# Crystals of two elements: effective hole mass and elastic constant C11

What we had here were 10 crystals of two elements, and for each of them we calculated the effective hole mass and elastic constant C11 with r2SCAN+rVV10, using the unnamed code.

```
crystal  structure  hole mass (mₑ)  C11 (GPa)
PbS      rock salt            0.14      148.8
InTe      P6_3/mmc            0.19       56.3
InSe      P6_3/mmc            0.22       70.1
WS2       P6_3/mmc            0.66      256.2
Te2C          Pa-3            0.66       12.3
MoSe2     P6_3/mmc            0.92      185.2
BN             R3m            0.93      933.7
Se2C          Pa-3            1.16       11.6
MoTe2     P6_3/mmc            1.35      128.6
CS2           Pa-3            1.60       10.9
```

Of all the crystals, BN had the highest elastic constant C11, 933.7 GPa, and CS2 had the lowest elastic constant C11, 10.9 GPa. Here elastic constant C11 did not follow effective hole mass in either direction in any clear way. We grouped together the 3 crystals that contain carbon. Their elastic constant C11 averaged 11.6 GPa, while the other crystals averaged 254.1 GPa. For MoSe2 and BN the effective hole mass was practically the same (0.92 mₑ and 0.93 mₑ), while the elastic constant C11 was not, with 185.2 GPa for MoSe2 and 933.7 GPa for BN.